## Crystals of space group C2/m: mean nearest-neighbour distance and effective electron mass

The table below lists the mean nearest-neighbour distance and effective electron mass of 12 crystals of space group C2/m, as calculated with PBEsol in the unnamed code.

```
crystal	mean nearest-neighbour distance (Å)	electron mass (mₑ)
NaLiCO3	1.58	0.7
MgP2O6	1.59	0.5
Al2Ga2SiO8	1.78	0.3
SiGeSn2O8	1.88	0.2
Sc2Ga2SiO8	1.88	0.6
YNbO4	1.97	1.2
Zn2AlGa2InO8	1.97	0.2
Mg2ZnHg3O6	2.01	0.4
Sr2NiTeO6	2.02	1.2
Sc5InN6	2.21	0.3
Sc4In3N7	2.23	0.5
Cs6RbKI4Br4	3.60	0.4
```

The effective electron mass and the mean nearest-neighbour distance show no discernible correlation here. At the extremes of the table are Cs6RbKI4Br4, whose mean nearest-neighbour distance of 3.60 Å is the largest mean nearest-neighbour distance listed, and NaLiCO3, whose mean nearest-neighbour distance of 1.58 Å is the smallest mean nearest-neighbour distance.